### Crystals of space group P4/mmm that contain oxygen: effective hole mass, effective electron mass and band gap

Below are effective hole mass, effective electron mass and band gap of 6 crystals of space group P4/mmm that contain oxygen, all computed with rSCAN in VASP. The geometries come from an earlier relaxation with r2SCAN.

| crystal | hole mass (mₑ) | electron mass (mₑ) | band gap (eV) |
|---|---|---|---|
| SrTiAl2O6 | 0.666 | 0.983 | 0.54 |
| BaTiAl2O6 | 1.866 | 1.051 | 0.56 |
| ZrTi2Pb3O9 | 0.465 | 0.786 | 1.96 |
| BaZrAl2O6 | 1.883 | 0.655 | 2.09 |
| SrZrAl2O6 | 0.811 | 0.647 | 2.10 |
| BaHfAl2O6 | 2.027 | 0.582 | 2.50 |

- The largest band gap belongs to BaHfAl2O6 (2.50 eV), the smallest to SrTiAl2O6 (0.54 eV).
- By and large, the crystals with the larger band gap are those with the smaller effective electron mass.
- Compare BaTiAl2O6 with SrTiAl2O6. With 0.56 eV, BaTiAl2O6 has the larger band gap (against 0.54 eV), yet its effective electron mass of 1.051 mₑ is larger than the 0.983 mₑ of SrTiAl2O6.